Here you find 13 crystals of three elements. For each of them, the net spin moment per atom and volume per atom were calculated with PBE+U in VASP, and the table shows the results.

| crystal | net moment per atom (μB) | volume per atom (Å³) |
|---|---|---|
| Eu5Si2Sb2 (Cmce) | 4.1 | 32.4 |
| Cs4NiO3 (P-1) | 0.2 | 27.2 |
| Eu2Cu3As4 (Ibam) | 1.5 | 20.3 |
| FeHg2F6 (P-3m1) | 0.5 | 16.6 |
| EuAl6Ni3 (Pmmn) | 0.7 | 16.1 |
| Cs2Mn6O7 (P4_2/mnm) | 0.0 | 15.9 |
| BaCoF4 (Cmc2_1) | 0.0 | 15.6 |
| Rb2Mn6O13 (C2/m) | 0.9 | 12.8 |
| Sr3Co2O6 (R-3c) | 0.0 | 12.7 |
| Cr3PbO7 (P2_1/m) | 0.5 | 11.9 |
| Ca3Mn2O7 (Cmc2_1) | 0.5 | 11.6 |
| Cr7HgO12 (R-3) | 1.0 | 10.4 |
| LiCr7O12 (Im-3) | 0.9 | 10.2 |

The largest volume per atom in the table belongs to Eu5Si2Sb2 and the smallest volume per atom to LiCr7O12. The volume per atom and the net spin moment per atom vary here without any evident relation to each other. If you split the table into the 3 crystals that contain europium and the rest, the mean volume per atom is 22.9 Å³ for the first group and 14.5 Å³ for the second.